The table lists the formation energy, lattice parameter a and effective hole mass of 7 crystals with the half-Heusler structure, calculated with LAK in VASP 6.6.1.

```
crystal  formation energy (eV/atom)  a (Å)  hole mass (mₑ)
TaRuBi                       0.0133   6.35             0.7
TiAlAu                      -0.4178   6.12             1.5
HfAlAu                      -0.5122   6.29             0.8
TaRuAs                      -0.5273   6.00             0.6
ZrAlAu                      -0.5754   6.35             0.3
TaRuP                       -0.5939   5.87             0.6
HfPtSi                      -1.0801   6.10             0.4
```

Formation energy and effective hole mass tend to rise together, with a higher formation energy mostly paired with a larger effective hole mass. One exception is TaRuBi. Its formation energy is higher than that of TiAlAu, 0.0133 eV/atom against -0.4178 eV/atom, but its effective hole mass is smaller, 0.7 mₑ against 1.5 mₑ. At 1.5 mₑ, the effective hole mass of TiAlAu is the largest in the table. At 0.3 mₑ, that of ZrAlAu is the smallest. In the series TiAlAu 1.5 mₑ, ZrAlAu 0.3 mₑ, HfAlAu 0.8 mₑ, one element moves down its group, but the effective hole mass does not change in one direction throughout.